**Films with (110) faces: band gap, electron affinity and ionisation energy**

This table covers 14 films with (110) faces. Its columns give the band gap, electron affinity and ionisation energy, computed with HSE06@PBE using GPAW. The structures were relaxed beforehand. That was done with PBEsol.

```
crystal,crystal structure,film,band gap (eV),electron affinity (eV),ionisation energy (eV)
CaSO4(110),F-43m,9.0 Å,5.8,2.22,8.009
ZnO(110),zinc blende,4.8 Å,3.2,4.21,7.377
CsF(110),rock salt,6.3 Å,5.9,0.80,6.699
GaAgSe2(110),I-42d,4.2 Å,3.2,3.50,6.668
Mg2Cd3O5(110),–,"9 Å, Mg at the surface",2.1,4.38,6.521
BeSe(110),zinc blende,10.9 Å,3.2,3.25,6.471
CsCl(110),CsCl type,5.8 Å,5.6,0.87,6.461
Zn3Se2S(110),–,"12 Å, S at the surface",2.7,3.70,6.408
MgCdSe2(110),Pmn2_1,7.6 Å,1.9,4.26,6.132
Zn3Se2O(110),–,"12 Å, O at the surface",1.4,4.44,5.845
AlAs(110),zinc blende,14.1 Å,1.5,4.28,5.737
Na2PS3(110),C2/m,16.7 Å,3.9,1.77,5.705
Na2HF(110),P4/mmm,7.0 Å,4.6,0.69,5.296
C(110),diamond,"6.3 Å, H-capped",3.0,0.87,3.889
```

The band gap and the electron affinity tend to go opposite ways. A larger band gap usually comes with a smaller electron affinity. There can be exceptions. CaSO4(110) and C(110) break the pattern. The band gap of CaSO4(110) is larger: 5.8 eV against 3.0 eV. But its electron affinity is larger: 2.22 eV against 0.87 eV.